Calculated formation energy, volume per atom and band gap for crystals that contain hafnium

Below are formation energy, volume per atom and band gap for 9 crystals that contain hafnium. They come from calculations with PBE+D3(BJ), carried out in the unnamed plane-wave code. Unlike the other columns, the mean atomic mass is taken from the formula rather than calculated.

```
crystal        structure  formation energy (eV/atom)  mean atomic mass (u)  volume per atom (Å³)  band gap (eV)
Zr3Hf2S10           C2/m                       -1.68                 63.42                 21.75           0.71
ZrHf2Se2S4            Cm                       -1.57                 81.60                 22.63           0.54
Hf2SeS3            P-3m1                       -1.60                 88.69                 22.38           0.55
Hf3Se2S4            C2/m                       -1.57                 91.29                 22.58           0.59
Hf2AlPd3Cl2        I-4m2                       -0.86                 96.77                 19.78           0.00
Hf4TiSe8S2          P3m1                       -1.35                 97.18                 23.02           0.00
ZrHf2Se6           P-3m1                       -1.33                102.45                 24.30           0.15
ZrHf3Te3Se3S2         Cm                       -1.22                109.21                 25.55           0.00
HfTaTe2Se2            Cm                       -0.76                128.76                 24.68           0.00
```

For the 6 entries that contain sulfur, the mean band gap is 0.40 eV. The remaining entries give 0.05 eV. Broadly, a larger band gap comes with a lower formation energy in this table, although the pattern is not strict. For Hf3Se2S4 and Hf2SeS3 the order is different: Hf3Se2S4 has the larger band gap (0.59 eV versus 0.55 eV), while its formation energy (-1.57 eV/atom) is higher than that of Hf2SeS3 (-1.60 eV/atom).